# Calculated maximum atomic spin moment, volume per atom and band gap on the k-point mesh of crystals that contain vanadium

For 8 crystals that contain vanadium, the maximum atomic spin moment, volume per atom and band gap on the k-point mesh were calculated with PBE+U, using VASP. The values are given in the table below. A gap below 0.1 eV counts as zero.

| crystal | max. spin moment of an atom (μB) | volume per atom (Å³) | gap on the k-point mesh (eV) |
|---|---|---|---|
| Cs3V2O2F7 (C2/c) | 1.06 | 19.88 | 2.90 |
| Sr3VPdO6 (R-3c) | 2.52 | 14.02 | 0.35 |
| Sr3CaV2O9 (P-62c) | 0.00 | 14.00 | 2.24 |
| RbV2CrO7 (P2/c) | 2.92 | 13.35 | 2.19 |
| SrV2P2O10 (Fdd2) | 1.09 | 11.93 | 1.80 |
| Na3V3RhO8 (C2/m) | 1.84 | 11.57 | 0.15 |
| Mg3V8CoO16 (C2) | 2.68 | 11.20 | 1.48 |
| Li2VOF5 (P3_1) | 0.00 | 10.59 | 2.90 |

Cs3V2O2F7 is found to have the largest volume per atom in the table (19.88 Å³), while Li2VOF5 has the smallest (10.59 Å³). No consistent connection is found between the band gap on the k-point mesh and the volume per atom of the crystals listed.